The 13 crystals of four elements in the table are listed with their volume per atom and density. These were obtained from calculations with CHGNet 0.3.0 in the chgnet package. Mean atomic masses are obtained from the formulas, independently of any calculation.

| crystal | volume per atom (Å³) | density (g/cm³) | mean atomic mass (u) |
|---|---|---|---|
| Cu2HgSnS4 (I-4) | 21.816 | 5.5 | 71.8 |
| LuAl2GaO6 (R3) | 10.160 | 6.5 | 39.5 |
| HfNbV2O8 (P2) | 12.847 | 5.4 | 41.8 |
| Mn3Fe3GeSn (P-6m2) | 12.834 | 8.5 | 65.5 |
| Ba2ScNbO6 (P4/mmm) | 14.533 | 5.8 | 50.9 |
| Zr2HfMoO8 (Pmm2) | 11.432 | 7.1 | 48.7 |
| BaSrTi2O6 (I4mm) | 12.937 | 5.3 | 41.7 |
| NbSnPb2O6 (P4/mmm) | 14.148 | 8.5 | 72.2 |
| HfTiSi2Ge2 (F222) | 16.504 | 7.2 | 71.3 |
| Cd3BiAs2N (P-6m2) | 27.310 | 6.2 | 101.4 |
| Sr2ZnWO6 (P2_1/c) | 13.111 | 6.6 | 52.0 |
| CuBiTeO (P4/nmm) | 19.905 | 8.7 | 104.0 |
| Ba2YBiO6 (Fm-3m) | 16.602 | 6.7 | 66.9 |

The volume per atom ranges from 10.160 Å³ for LuAl2GaO6 to 27.310 Å³ for Cd3BiAs2N. The volume per atom and the mean atomic mass tend to rise together. Compare Ba2YBiO6 with NbSnPb2O6: the volume per atom is 16.602 Å³ and 14.148 Å³, so Ba2YBiO6 has the larger volume per atom. The mean atomic mass of Ba2YBiO6 (66.9 u) is nevertheless lower than that of NbSnPb2O6 (72.2 u). Of the crystals in the table, 3 contain bismuth. Their mean volume per atom is 21.272 Å³, against 14.032 Å³ for the remaining ones.